## Computed transverse speed of sound, longitudinal speed of sound and density for crystals that contain lithium

For 16 crystals that contain lithium, the transverse speed of sound, longitudinal speed of sound and density were obtained from MACE-MPA-0 calculations in MACE and are collected in the following table.

```
crystal	structure	transverse speed of sound (km/s)	longitudinal speed of sound (km/s)	density (g/cm³)
Li2TaPO6	R3	4.557	7.399	5.812
Li2TaAsO6	R-3	4.194	7.032	6.075
Li6MgO4	P6_3mc	3.843	7.636	2.089
Li2NbBiO6	R-3	3.444	6.039	5.745
LiGaO2	P4_12_12	3.333	6.076	3.849
Li2Al2SeS3	C2	3.049	5.520	2.404
Li4GeSn3N4O4	P1	2.968	5.102	4.606
LiTiSnBiO6	R3	2.839	5.278	6.419
NaLi5MnCl8	Immm	2.727	4.810	2.229
LiCdPO4	I-4	2.446	4.796	3.680
RbLiBi2O6	R3	2.395	4.036	6.739
KLiBi2O6	R3	2.395	4.164	6.472
CsLiTaNbO6	R3m	2.050	4.508	5.980
LiLa3Au2O6	C2/m	2.009	4.226	6.583
Li5TaSe5	C2/m	1.931	3.547	4.319
LiCdH2	P4/mmm	1.860	3.637	4.116
```

The transverse speed of sound ranges from 1.860 km/s for LiCdH2 to 4.557 km/s for Li2TaPO6. A higher longitudinal speed of sound is generally accompanied by a higher transverse speed of sound, although the trend is not strict. A deviation is observed for LiLa3Au2O6 compared with RbLiBi2O6. Its longitudinal speed of sound is higher (4.226 km/s against 4.036 km/s), but its transverse speed of sound (2.009 km/s) is lower than that of RbLiBi2O6 (2.395 km/s).